Crystals that contain manganese and their maximum atomic spin moment and band gap

Below are 16 crystals that contain manganese. Their maximum atomic spin moment and band gap were calculated with LDA. The program was CP2K. The crystal structures were relaxed beforehand with r2SCAN. Unlike the other values, the mean atomic mass is fixed by the formula.

| crystal | structure | mean atomic mass (u) | max. spin moment of an atom (μB) | band gap (eV) |
|---|---|---|---|---|
| MnZnS2 | P3m1 | 46.1 | 4.72 | 0.52 |
| NaMnPO4 | Pnma | 24.7 | 4.82 | 2.07 |
| MnCdTe2 | Cm | 105.6 | 4.64 | 1.11 |
| MgMn6GeSn5 | P6mm | 78.5 | 3.42 | 0.00 |
| RbMnF3 | cubic perovskite | 39.5 | 4.76 | 2.50 |
| Mn2SeSO8 | Amm2 | 29.1 | 4.79 | 0.86 |
| V2Mn2O7 | C2/m | 29.4 | 4.52 | 0.27 |
| VMnO3 | R3c | 30.8 | 4.30 | 0.00 |
| MnSO4 | Cmcm | 25.2 | 4.82 | 1.44 |
| MnSeO3 | Pnma | 36.4 | 4.80 | 1.22 |
| MnNF | Pmn2_1 | 29.3 | 2.23 | 0.00 |
| MnO2 | P4_2nm | 29.0 | 2.64 | 0.24 |
| Mn2CdO4 | I4_1/a | 40.9 | 3.88 | 0.25 |
| MnFeO3 | R3c | 31.8 | 3.90 | 0.00 |
| MnCu2Sn | Cmcm | 75.2 | 3.83 | 0.00 |
| MgMn6Ge5Sn | P-6m2 | 64.3 | 2.48 | 0.00 |

The maximum atomic spin moment and the band gap tend to rise together. There may be exceptions. Compare VMnO3 with MnO2. VMnO3 has a maximum atomic spin moment of 4.30 μB, MnO2 one of 2.64 μB. Still, VMnO3 has a smaller band gap, with 0.00 eV against 0.24 eV. RbMnF3 (4.76 μB) and MnSO4 (4.82 μB) are close in maximum atomic spin moment. In band gap they are far apart, at 2.50 eV and 1.44 eV.